This table lists 8 point defects in crystals that contain lithium together with their maximum shift of a host atom and density of states near the Fermi level, each computed with PBE as implemented in VASP.

| crystal | crystal structure | defect | max. shift of a host atom (Å) | DOS within 0.4 eV of the Fermi level (states/eV per atom) |
|---|---|---|---|---|
| LiPdPt6 | P4/mmm | Li vacancy, cell of 31 atoms | 0.03 | 1.107 |
| CaLiMg2 | P4/mmm | B interstitial, cell of 33 atoms | 0.08 | 0.611 |
| Li2ZrRh4Bi | R-3m | Li-on-Zr antisite, cell of 32 atoms | 0.05 | 0.404 |
| LiMn2Se4 | spinel | Li-on-Mn antisite, cell of 28 atoms | 0.23 | 0.398 |
| Li2PtSb | F-43m | Sb vacancy, cell of 31 atoms | 0.90 | 0.316 |
| LiIn2Pt | Heusler | Li-on-In antisite, cell of 32 atoms | 0.09 | 0.268 |
| Li2Se3C | P6_3/mcm | Se interstitial, cell of 37 atoms | 1.19 | 0.163 |
| LiBC5 | Amm2 | N interstitial, cell of 29 atoms | 0.47 | 0.109 |

Of the crystals considered, the Se interstitial in Li2Se3C has the largest maximum shift of a host atom, at 1.19 Å, whereas the Li vacancy in LiPdPt6 has the smallest, at 0.03 Å. On the whole, the data show an inverse tendency, with a lower density of states near the Fermi level mostly found alongside a larger maximum shift of a host atom. One exception is the B interstitial in CaLiMg2 relative to the Li-on-Zr antisite in Li2ZrRh4Bi. The maximum shift of a host atom is 0.08 Å for the B interstitial in CaLiMg2 and 0.05 Å for the Li-on-Zr antisite in Li2ZrRh4Bi, but the density of states near the Fermi level of the B interstitial in CaLiMg2, 0.611 states/eV per atom, is higher than the 0.404 states/eV per atom of the Li-on-Zr antisite in Li2ZrRh4Bi.